# Calculated density, formation energy and volume per atom for crystals that contain gallium

SIESTA 5.4.2 was used to calculate density, formation energy and volume per atom at the AM05 level for 13 crystals that contain gallium, and the table reports the values obtained. Mean atomic mass is listed for reference. It is determined by the formula and not by the calculations.

| crystal | structure | density (g/cm³) | mean atomic mass (u) | formation energy (eV/atom) | volume per atom (Å³) |
|---|---|---|---|---|---|
| AlGa3H12 | R-3m | 2.1 | 15.5 | 0.148 | 12.46 |
| AlGa2P3 | Cm | 3.5 | 43.2 | -0.434 | 20.62 |
| AlGa3As3P | Cm | 4.5 | 61.5 | -0.376 | 22.48 |
| Ga4SbAsP2 | Cm | 4.8 | 67.2 | -0.262 | 23.20 |
| Al2GaInSb4 | R3m | 4.9 | 90.7 | -0.102 | 30.81 |
| Li2Ga5 | P4/mbm | 5.2 | 51.8 | -0.183 | 16.43 |
| SrGa2Te4 | Cccm | 5.3 | 105.4 | -0.764 | 33.02 |
| ScGa3O6 | R3 | 5.6 | 35.0 | -2.257 | 10.33 |
| Sr2GaAgO4 | P4/mmm | 5.6 | 52.1 | -2.042 | 15.34 |
| GaAuTeSe | R3m | 7.0 | 118.3 | -0.106 | 28.25 |
| GaIn10Pb | C2 | 7.6 | 118.8 | 0.020 | 26.00 |
| MgGa3Pt | I4mm | 8.1 | 85.7 | -0.388 | 17.68 |
| GaInAg9Bi | P3m1 | 10.3 | 113.7 | 0.015 | 18.27 |

Crystals with a higher mean atomic mass mostly have a larger volume per atom as well. The tendency does not hold for GaIn10Pb compared with SrGa2Te4. Although the mean atomic mass of GaIn10Pb is higher (118.8 u against 105.4 u), its volume per atom, 26.00 Å³, is smaller than the 33.02 Å³ of SrGa2Te4. Another exception occurs for GaInAg9Bi relative to Ga4SbAsP2. Mean atomic mass: 113.7 u for GaInAg9Bi, 67.2 u for Ga4SbAsP2, so the mean atomic mass of GaInAg9Bi is higher. Volume per atom: 18.27 Å³ for GaInAg9Bi, 23.20 Å³ for Ga4SbAsP2, so the volume per atom of GaInAg9Bi is smaller. The largest value of volume per atom is found for SrGa2Te4, the smallest for ScGa3O6. The two values are 33.02 Å³ and 10.33 Å³. It cannot be concluded from these calculations that all of these crystals can be made. Some exist only on paper.